**Table of volume per atom, formation energy and net spin moment per atom for crystals of four elements**

Listed below are the volume per atom, formation energy and net spin moment per atom of 9 crystals of four elements. The numbers come from calculations with PBE as the method and VASP as the code. Mean atomic masses were worked out from the formulas and do not depend on the method of calculation.

```
crystal	volume per atom (Å³)	formation energy (eV/atom)	net moment per atom (μB)	mean atomic mass (u)
La2Ni3RuSi4 (P4mm)	16.6	-0.735	0.00	67
Lu2MnCrC4 (Pmmn)	11.3	-0.262	0.00	63
TiCr4CN4 (P3m1)	8.5	-0.536	0.07	32
Mg5MnTe4Se2 (Cm)	31.3	-0.864	0.42	70
YFeBi2O6 (R3)	14.6	-1.758	0.50	66
Fe4CoGeC2 (I4/mcm)	9.7	0.213	0.60	47
ZnFeCoSi (F-43m)	12.0	0.025	0.91	52
Lu2Fe9Ni3Sb7 (P-6)	16.9	-0.062	0.94	90
EuSnSbN (P3m1)	24.7	-0.022	1.74	102
```

- In most pairs of crystals, the one with the higher mean atomic mass also has the larger volume per atom.
- The mean atomic mass of Lu2MnCrC4 is higher than that of ZnFeCoSi, 63 u compared with 52 u, and still its volume per atom is smaller: 11.3 Å³ for Lu2MnCrC4, 12.0 Å³ for ZnFeCoSi.
- A mean volume per atom of 9.8 Å³ is found for the 3 crystals that contain carbon, compared with 19.4 Å³ for all others.
- The volume per atom spans from 8.5 Å³ for TiCr4CN4 to 31.3 Å³ for Mg5MnTe4Se2.